# Mean nearest-neighbour distance, Fermi velocity, elastic constant C44 and Young's modulus of crystals that contain copper

This table covers 7 crystals that contain copper. For each one it gives the mean nearest-neighbour distance, Fermi velocity, elastic constant C44 and Young's modulus. We calculated these with WC, using SIESTA.

```
crystal	structure	mean nearest-neighbour distance (Å)	mean Fermi velocity (×10⁵ m/s)	C44 (GPa)	Young's modulus (GPa)
TiCu3	Fm-3m	2.52	3.3	123	149.36
HfZnCu2	Heusler	2.63	6.2	87	152.95
CuAu3	Cu3Au type	2.82	9.4	71	127.99
MgCu2	P6/mmm	2.53	10.5	31	110.48
CuPtSn2	P-3m1	2.67	9.4	61	95.29
LaCu2	P6/mmm	2.68	5.6	32	70.82
ZrZnCu2	Heusler	2.64	5.6	99	169.79
```

The elastic constant C44 and the Young's modulus tend to rise together. A crystal with a higher elastic constant C44 usually has a higher Young's modulus too. Compare TiCu3 with HfZnCu2. The elastic constant C44 is higher for TiCu3 (123 GPa) than for HfZnCu2 (87 GPa). But the Young's modulus of TiCu3 (149.36 GPa) is lower than that of HfZnCu2 (152.95 GPa). ZrZnCu2 has the highest Young's modulus in the table, at 169.79 GPa. LaCu2 has the lowest Young's modulus, at 70.82 GPa.